### Crystals of space group P-42m that contain sulfur compared by density, lattice parameter a and formation energy

Calculations with r2SCAN, run in the unnamed code, provide the density, lattice parameter a and formation energy of the 10 crystals of space group P-42m that contain sulfur in the table below. We take the mean atomic mass from the chemical formula. No calculation is needed for it.

\begin{tabular}{lrrrr}
\hline
crystal & mean atomic mass (u) & density (g/cm³) & a (Å) & formation energy (eV/atom) \\
\hline
Li6WSiS8 & 32 & 2.0 & 6.0181 & -1.1118 \\
LiCuS & 34 & 4.0 & 5.5338 & -0.8369 \\
Li6WGeS8 & 35 & 2.1 & 6.0332 & -1.0323 \\
Li6WSnS8 & 38 & 2.3 & 6.0679 & -1.0078 \\
Al2HgS4 & 55 & 4.0 & 5.2182 & -0.9874 \\
LiTaCu2S4 & 55 & 4.0 & 5.4944 & -0.9475 \\
FeCu3Se2S2 & 59 & 4.9 & 5.4156 & -0.3371 \\
Sc2HgS4 & 60 & 3.8 & 5.7352 & -1.4159 \\
Ga2HgS4 & 67 & 4.9 & 5.2278 & -0.6785 \\
In2HgS4 & 80 & 5.1 & 5.5997 & -0.6231 \\
\hline
\end{tabular}

In most cases, a crystal with a larger lattice parameter a shows a lower density. The tendency does not hold for In2HgS4 and Al2HgS4. Although In2HgS4 has a larger lattice parameter a (5.5997 Å against 5.2182 Å), its density is higher than that of Al2HgS4 (5.1 g/cm³ against 4.0 g/cm³). The lattice parameter a grows steadily as we replace one element by the next one down its group: Li6WSiS8 6.0181 Å, Li6WGeS8 6.0332 Å, Li6WSnS8 6.0679 Å. The lattice parameter a ranges from 5.2182 Å for Al2HgS4 to 6.0679 Å for Li6WSnS8. Splitting the table, we find a mean lattice parameter a of 6.0397 Å for the 3 crystals that contain tungsten and of 5.4607 Å for all others.